Table of mean nearest-neighbour distance and net spin moment per atom for crystals that contain nickel

The table lists the mean nearest-neighbour distance and net spin moment per atom of 13 crystals that contain nickel. All values were calculated with LAK in VASP.

<table>
<tr><th>crystal</th><th>structure</th><th>mean nearest-neighbour distance (Å)</th><th>net moment per atom (μB)</th></tr>
<tr><td>FeNi3</td><td>Cu3Au type</td><td>2.5317</td><td>1.37</td></tr>
<tr><td>FeNi2Pt</td><td>C2/m</td><td>2.5658</td><td>1.30</td></tr>
<tr><td>Ba2NiMoO6</td><td>Fm-3m</td><td>2.1490</td><td>0.20</td></tr>
<tr><td>CdNiO2</td><td>P4/mmm</td><td>2.2759</td><td>0.00</td></tr>
<tr><td>Co2NiIr</td><td>P3m1</td><td>2.5280</td><td>1.33</td></tr>
<tr><td>CoNi2Pt</td><td>C2/m</td><td>2.5794</td><td>1.01</td></tr>
<tr><td>Fe3Ni2Pt</td><td>P4/mmm</td><td>2.5728</td><td>1.85</td></tr>
<tr><td>MnNiO2</td><td>P2/m</td><td>2.1691</td><td>0.00</td></tr>
<tr><td>GaNi3</td><td>Cu3Au type</td><td>2.5464</td><td>0.27</td></tr>
<tr><td>CoNi3</td><td>Cu3Au type</td><td>2.5118</td><td>1.10</td></tr>
<tr><td>AlNi3</td><td>Cu3Au type</td><td>2.5304</td><td>0.26</td></tr>
<tr><td>NiO</td><td>rock salt</td><td>2.1196</td><td>1.00</td></tr>
<tr><td>MnNi2Pt</td><td>C2/m</td><td>2.6229</td><td>1.44</td></tr>
</table>

The mean net spin moment per atom is 1.51 μB for the 3 crystals that contain iron. It is 0.66 μB for the remaining ones. The mean nearest-neighbour distance tends to follow the net spin moment per atom. When the net spin moment per atom is larger, the mean nearest-neighbour distance is mostly larger.

FeNi3 and CoNi2Pt go against this trend. FeNi3 has the larger net spin moment per atom of the two, 1.37 μB against 1.01 μB. Yet its mean nearest-neighbour distance is smaller: 2.5317 Å against 2.5794 Å. Co2NiIr likewise goes against the tendency when set beside GaNi3. Its net spin moment per atom of 1.33 μB exceeds the 0.27 μB of GaNi3. However, the mean nearest-neighbour distance of Co2NiIr is smaller: 2.5280 Å, against 2.5464 Å for GaNi3.